**Minimum optical phonon frequency, mean nearest-neighbour distance and minimum direct gap for crystals that contain hydrogen**

The table lists minimum optical phonon frequency, mean nearest-neighbour distance and minimum direct gap for 10 crystals that contain hydrogen, calculated with HSE06+D3(BJ) in the unnamed code.

```json
[
  {"crystal": "H9C14I", "structure": "Pnma", "min. optical phonon at Γ (cm⁻¹)": 19.0, "mean nearest-neighbour distance (Å)": 1.173, "minimum direct gap (eV)": 3.4},
  {"crystal": "CdH6C2", "structure": "P2_1/c", "min. optical phonon at Γ (cm⁻¹)": 21.3, "mean nearest-neighbour distance (Å)": 1.206, "minimum direct gap (eV)": 5.0},
  {"crystal": "SnAs2H22C16Br6F2", "structure": "P-1", "min. optical phonon at Γ (cm⁻¹)": 23.0, "mean nearest-neighbour distance (Å)": 1.380, "minimum direct gap (eV)": 3.1},
  {"crystal": "H5C9Cl", "structure": "P-1", "min. optical phonon at Γ (cm⁻¹)": 24.2, "mean nearest-neighbour distance (Å)": 1.206, "minimum direct gap (eV)": 1.8},
  {"crystal": "SnH9C3I", "structure": "P2_1/m", "min. optical phonon at Γ (cm⁻¹)": 26.2, "mean nearest-neighbour distance (Å)": 1.282, "minimum direct gap (eV)": 5.1},
  {"crystal": "PH2C8OF3", "structure": "P-1", "min. optical phonon at Γ (cm⁻¹)": 30.5, "mean nearest-neighbour distance (Å)": 1.298, "minimum direct gap (eV)": 2.3},
  {"crystal": "H5C7", "structure": "P2_1", "min. optical phonon at Γ (cm⁻¹)": 31.9, "mean nearest-neighbour distance (Å)": 1.136, "minimum direct gap (eV)": 3.7},
  {"crystal": "HC2", "structure": "P2_1/c", "min. optical phonon at Γ (cm⁻¹)": 34.9, "mean nearest-neighbour distance (Å)": 1.192, "minimum direct gap (eV)": 3.2},
  {"crystal": "HgH4C3NF2", "structure": "P-1", "min. optical phonon at Γ (cm⁻¹)": 39.4, "mean nearest-neighbour distance (Å)": 1.428, "minimum direct gap (eV)": 4.0},
  {"crystal": "H3C4O", "structure": "P2_1/c", "min. optical phonon at Γ (cm⁻¹)": 40.9, "mean nearest-neighbour distance (Å)": 1.146, "minimum direct gap (eV)": 3.8}
]
```

The minimum direct gap does not follow the minimum optical phonon frequency in any clear way. The highest minimum optical phonon frequency belongs to H3C4O (40.9 cm⁻¹), the lowest to H9C14I (19.0 cm⁻¹).